## Films with (010) faces that contain nitrogen: ionisation energy and minimum direct gap

The table below lists the ionisation energy and minimum direct gap of 6 films with (010) faces that contain nitrogen, all calculated with HSE06 in VASP.

| crystal | crystal structure | film | ionisation energy (eV) | minimum direct gap (eV) |
|---|---|---|---|---|
| InAlN2(010) | Pna2_1 | 6.6 Å | 6.17 | 2.436 |
| SrN6(010) | Fddd | 5.7 Å | 6.58 | 5.357 |
| CdSiN2(010) | Pna2_1 | 16.7 Å | 6.21 | 3.048 |
| Ba2ZnAsN(010) | P2_1/m | 8.3 Å | 3.20 | 1.359 |
| SiGeN2O(010) | Cc | 5.6 Å | 7.18 | 3.584 |
| CdGeN2(010) | Pna2_1 | 13.7 Å | 6.35 | 2.276 |

- SrN6(010) comes out with the largest minimum direct gap in the table, 5.357 eV, whilst Ba2ZnAsN(010) has the smallest minimum direct gap, 1.359 eV.
- Broadly speaking, the minimum direct gap and the ionisation energy rise together, though there are some exceptions.
- InAlN2(010) and CdGeN2(010) are a case where the tendency fails, since InAlN2(010) has the larger minimum direct gap (2.436 eV compared with 2.276 eV) but an ionisation energy that is lower (6.17 eV compared with 6.35 eV).